## Density, band gap and lattice parameter a of crystals of space group I-42m that contain sulfur, calculated values

The table below lists the density, band gap and lattice parameter a of 8 crystals of space group I-42m that contain sulfur. I calculated all values with PBEsol in VASP.

```
crystal    density (g/cm³)  band gap (eV)   a (Å)
Zn2SeS                 4.8           1.59  5.5001
Zr2HfTiS8              4.7           0.61  6.1230
Zr3TiS8                4.0           0.56  6.1303
BeAg2PbS4              5.5           0.00  5.4102
CsAg2PS4               4.5           1.15  6.6201
SrCdPb2S6              5.1           0.00  6.7996
Be2AlCuS4              3.1           2.21  5.0217
KAg2PS4                3.9           1.19  6.5038
```

I find the highest density for BeAg2PbS4 (5.5 g/cm³) and the lowest for Be2AlCuS4 (3.1 g/cm³). Crystals with a larger band gap mostly have a lower density. I note an exception in Zn2SeS and Zr3TiS8: Zn2SeS has the larger band gap (1.59 eV, against 0.56 eV for Zr3TiS8), while its density of 4.8 g/cm³ is higher than the 4.0 g/cm³ of Zr3TiS8. I keep in mind that PBEsol usually gives band gaps smaller than those measured.